## Values of formation energy, transverse speed of sound, shear modulus and mean nearest-neighbour distance for a set of crystals that contain germanium

We look at 10 crystals that contain germanium in this table. The columns hold the formation energy, transverse speed of sound, shear modulus and mean nearest-neighbour distance. Every value was calculated with GPAW using LDA.

```
crystal       structure  formation energy (eV/atom)  transverse speed of sound (km/s)  shear modulus (GPa)  mean nearest-neighbour distance (Å)
SiGeSn2            Pmm2                      0.1040                             2.550                   34                               2.5276
GeTe          rock salt                     -0.0902                             2.697                   48                               2.9239
Ge7C              P-43m                      0.3065                             3.081                   53                               2.2083
Ge3C              P-4m2                      0.5394                             3.438                   68                               2.1453
MgZnGe2O6            R3                     -2.2142                             3.922                   88                               1.8896
TiNiGe     half-Heusler                     -0.7849                             3.704                   96                               2.3981
Ge5C3             P-43m                      0.6099                             4.097                   99                               2.0685
Mg2SiGeO6            R3                     -2.7960                             5.139                  119                               1.8421
HfGeO4             Cmmm                     -2.8628                             3.858                  121                               1.9245
MoSiGe             I4mm                     -0.3910                             4.589                  164                               2.6003
```

There is a trend here. As the transverse speed of sound goes up, the shear modulus tends to go up too. Expect some exceptions. The trend does not hold for every pair. Compare Ge5C3 with HfGeO4. The transverse speed of sound of Ge5C3 is 4.097 km/s, that of HfGeO4 is 3.858 km/s. But the shear modulus of Ge5C3 is lower, at 99 GPa against 121 GPa.